# Calculated change in volume per atom, maximum atomic spin moment and distance to the site's neighbours of point defects in crystals that contain nitrogen

Below, 10 point defects in crystals that contain nitrogen are listed together with their change in volume per atom, maximum atomic spin moment and distance to the site's neighbours. All values were computed in the unnamed code with r2SCAN+rVV10.

```json
[
  {"crystal": "Ca2NiN2", "crystal structure": "I4/mmm", "defect": "As-doped, cell of 30 atoms", "change in volume (%)": 5.4, "max. spin moment of an atom (μB)": 1.12, "mean distance to neighbours (Å)": 2.13},
  {"crystal": "TaNO", "crystal structure": "C2/m", "defect": "Pb-doped, cell of 48 atoms", "change in volume (%)": 1.7, "max. spin moment of an atom (μB)": 0.60, "mean distance to neighbours (Å)": 2.26},
  {"crystal": "CuPN2", "crystal structure": "I-42d", "defect": "Pd-doped, cell of 64 atoms", "change in volume (%)": 0.8, "max. spin moment of an atom (μB)": 0.57, "mean distance to neighbours (Å)": 2.19},
  {"crystal": "GaN", "crystal structure": "zinc blende", "defect": "Au-doped, cell of 32 atoms", "change in volume (%)": 2.0, "max. spin moment of an atom (μB)": 0.46, "mean distance to neighbours (Å)": 2.17},
  {"crystal": "Al4GaInN6", "crystal structure": "Cm", "defect": "C-doped, cell of 48 atoms", "change in volume (%)": 0.7, "max. spin moment of an atom (μB)": 0.38, "mean distance to neighbours (Å)": 2.00},
  {"crystal": "Ge3N4", "crystal structure": "P6_3/m", "defect": "Au-doped, cell of 42 atoms", "change in volume (%)": 0.2, "max. spin moment of an atom (μB)": 0.31, "mean distance to neighbours (Å)": 2.08},
  {"crystal": "AlGa2In3N6", "crystal structure": "Cm", "defect": "Hg-doped, cell of 36 atoms", "change in volume (%)": 2.2, "max. spin moment of an atom (μB)": 0.22, "mean distance to neighbours (Å)": 2.25},
  {"crystal": "ZnGeN2", "crystal structure": "R3m", "defect": "14.3% Ag", "change in volume (%)": 1.8, "max. spin moment of an atom (μB)": 0.17, "mean distance to neighbours (Å)": 2.17},
  {"crystal": "BN", "crystal structure": "P6_3/mmc", "defect": "Zn-doped, cell of 48 atoms", "change in volume (%)": 3.7, "max. spin moment of an atom (μB)": 0.16, "mean distance to neighbours (Å)": 1.87},
  {"crystal": "Y2C3N6", "crystal structure": "C2/m", "defect": "Ge-doped, cell of 33 atoms", "change in volume (%)": 5.3, "max. spin moment of an atom (μB)": 0.09, "mean distance to neighbours (Å)": 1.75}
]
```

Within this set, the change in volume per atom gives no useful indication of the distance to the site's neighbours. As-doped Ca2NiN2 and Au-doped Ge3N4 mark the two ends of the change in volume per atom range, at 5.4 % and 0.2 % respectively.